Work function and density of states near the Fermi level computed for films with (10-10) faces that contain nitrogen

What follows is a table of work function and density of states near the Fermi level for 9 films with (10-10) faces that contain nitrogen, computed with PBE in CP2K. Before these calculations, the structures were relaxed with PBEsol, which is a different method from the one used for the values here.

| crystal | crystal structure | film | work function (eV) | DOS within 0.2 eV of the Fermi level (states/eV per atom) |
|---|---|---|---|---|
| MoN(10-10) | NiAs type | 10.0 Å | 4.11 | 0.752 |
| Hf2CN(10-10) | P-3m1 | 5.5 Å | 3.39 | 0.735 |
| Zr2CN(10-10) | R-3m | 5.6 Å | 3.75 | 0.590 |
| ZrTi2N3(10-10) | P-3m1 | 5.3 Å | 4.05 | 0.541 |
| HfWN2(10-10) | P-3m1 | 5.0 Å | 3.68 | 0.476 |
| Zr2NbN3(10-10) | – | 8 Å, Nb at the surface | 3.44 | 0.385 |
| Ta2Nb2CN3(10-10) | – | 10 Å, C at the surface | 4.51 | 0.381 |
| Zr2TiN3(10-10) | – | 8 Å, Ti at the surface | 2.99 | 0.359 |
| TaN(10-10) | P-62m | 16.5 Å | 4.44 | 0.234 |

- Of the crystals in the table, Ta2Nb2CN3(10-10) has the largest work function (4.51 eV) and Zr2TiN3(10-10) the smallest work function (2.99 eV).
- The work function does not follow the density of states near the Fermi level in any obvious way in this set.
- If you separate out the 4 crystals that contain zirconium, their mean work function is 3.56 eV, compared with 4.03 eV for the rest.
- Although Zr2NbN3(10-10) and Ta2Nb2CN3(10-10) hardly differ in density of states near the Fermi level (0.385 states/eV per atom, 0.381 states/eV per atom), they differ clearly in work function (3.44 eV, 4.51 eV).